Crystals of space group P4mm and their computed Fermi velocity and maximum atomic spin moment

Below are Fermi velocity and maximum atomic spin moment of 10 crystals of space group P4mm. They come from PBEsol calculations run in the unnamed plane-wave code. Whether all of these crystals can be made is not shown by the calculations. Some exist only on paper.

```
crystal   mean Fermi velocity (×10⁵ m/s)  max. spin moment of an atom (μB)
AlCoCuRu                           2.595                             1.063
CoPtRhRu                           3.572                             1.350
CoPtIrRu                           3.645                             1.443
MnFe2Co                            2.371                             2.572
TiAlCoIr                           2.419                             0.694
MnFeNiPt                           3.540                             3.334
CoNiPtRu                           2.880                             1.062
CoCuPtRu                           3.157                             0.472
TiAlNiAg                           3.555                             0.256
AlCoCu2                            3.618                             0.233
```

MnFeNiPt has the largest maximum atomic spin moment in the table, at 3.334 μB. AlCoCu2 has the smallest, at 0.233 μB. In these data, the Fermi velocity does not follow the maximum atomic spin moment in any clear way.